### Films that contain oxygen, calculated band gap and mean nearest-neighbour distance

This page collects calculated band gap and mean nearest-neighbour distance for 20 films that contain oxygen. The calculations used LDA in the unnamed code.

| crystal | crystal structure | film | band gap (eV) | mean nearest-neighbour distance (Å) |
|---|---|---|---|---|
| TiVO4(100) | Cmmm | 12.8 Å | 0.0 | 1.819 |
| YBiTeO2(100) | I4mm | 5.8 Å | 0.0 | 2.373 |
| Ti2O3(0001) | R-3c | 6.9 Å | 0.0 | 1.891 |
| BaBiClO2(100) | Cmcm | 11.6 Å | 1.8 | 2.402 |
| CeO2(100) | I4_1/amd | 6.4 Å | 1.7 | 2.118 |
| GaCuO2(10-10) | P6_3/mmc | 7.6 Å | 0.8 | 1.840 |
| LuTaO4(010) | Pc | 5.0 Å | 4.0 | 1.935 |
| SiO2(001) | rutile | 6.7 Å | 2.5 | 1.691 |
| Co3Pd2PtO6(100) | – | 13 Å, O at the surface | 0.0 | 1.844 |
| CaMoO4(001) | I4_1/a | 11.1 Å | 3.3 | 1.860 |
| La3LuO6(010) | Cm | 3.8 Å | 2.7 | 2.177 |
| V2CuO6(100) | P-1 | 13.3 Å | 0.0 | 1.721 |
| Ba2IrO4(001) | I4/mmm | 19.6 Å | 0.0 | 2.177 |
| MnO2(100) | – | 9 Å, O at the surface | 0.0 | 1.812 |
| HfO2(100) | P4_2/nmc | 8.9 Å | 3.3 | 2.034 |
| Sr2HfSnO6(100) | I4/m | 11.3 Å | 2.8 | 2.096 |
| TiNbO4(010) | Cmmm | 10.0 Å | 0.0 | 1.914 |
| SrLaCuO4(100) | I4mm | 5.7 Å | 0.0 | 2.094 |
| TiO2(001) | C2/m | 12.4 Å | 2.6 | 1.836 |
| Ti3Ir3Se2O10(100) | – | 10 Å, Se at the surface | 0.0 | 2.001 |

BaBiClO2(100) has the largest mean nearest-neighbour distance here (2.402 Å). SiO2(001) has the smallest (1.691 Å). We see no clear pattern between band gap and mean nearest-neighbour distance in this set.